### Calculated maximum atomic spin moment and density of states near the Fermi level of crystals of space group Pmmm

For 8 crystals of space group Pmmm we ran r2SCAN calculations in VASP. The table shows the resulting maximum atomic spin moment and density of states near the Fermi level. All structures used here were first relaxed with PBE. The mean atomic mass does not come out of the calculations but follows from the chemical formula.

```
crystal,mean atomic mass (u),max. spin moment of an atom (μB),DOS within 0.2 eV of the Fermi level (states/eV per atom)
Mn2Al4GaNi,43.3,3.01,0.362
Mn2ZnAl4Ni,42.7,3.02,0.384
FeCoNiPt,92.1,3.18,0.502
MnFe2Co,56.4,3.33,0.596
BaSrCoNiO5,47.0,2.68,0.644
MnCoPd2,81.7,4.06,0.700
MnCo3,57.9,3.32,0.719
Co2NiIr,92.2,2.06,1.011
```

Knowing the maximum atomic spin moment of one of these crystals tells you little about its mean atomic mass. MnCoPd2 comes out on top in maximum atomic spin moment, at 4.06 μB, while Co2NiIr sits at the bottom with 2.06 μB.